For 12 sheets that contain bismuth, the table lists band gap, mean nearest-neighbour distance and energy above the bulk. These are calculated values, obtained with PBE+D3(BJ) in VASP 6.6.1.

```
crystal               form  band gap (eV)  mean nearest-neighbour distance (Å)  energy above the bulk (J/m²)
PdBi2         single layer           0.00                               2.9621                          1.06
Cu3Bi2        single layer           0.00                               2.5438                          0.80
NbBiC2            2 layers           0.00                               2.1205                          0.60
YBiTe3        single layer           1.24                               3.0416                          0.47
BiAsTe2Se     single layer           0.75                               2.9102                          0.47
MnBiSbTe4         2 layers           0.30                               2.9470                          0.46
ScBi2SbTe6    single layer           1.05                               2.9677                          0.44
Bi2Sb4Te6Se3      2 layers           0.44                               2.9889                          0.43
AlBiS3            3 layers           0.00                               2.4224                          0.43
TaBiSe2S2     single layer           0.00                               2.5747                          0.42
Ta2GaBiSe8    single layer           0.43                               2.5412                          0.41
Ga2BiSbTe6    single layer           0.28                               2.7004                          0.36
```

The table suggests that the mean nearest-neighbour distance tends to be larger in crystals whose band gap is larger, at least as a rule. The trend breaks down for Ta2GaBiSe8 and PdBi2. Although Ta2GaBiSe8 has the larger band gap of the two (0.43 eV and 0.00 eV), its mean nearest-neighbour distance is smaller than that of PdBi2 (2.5412 Å and 2.9621 Å). Averaged over the 6 crystals that contain tellurium, the band gap is 0.68 eV. For the others it is 0.07 eV.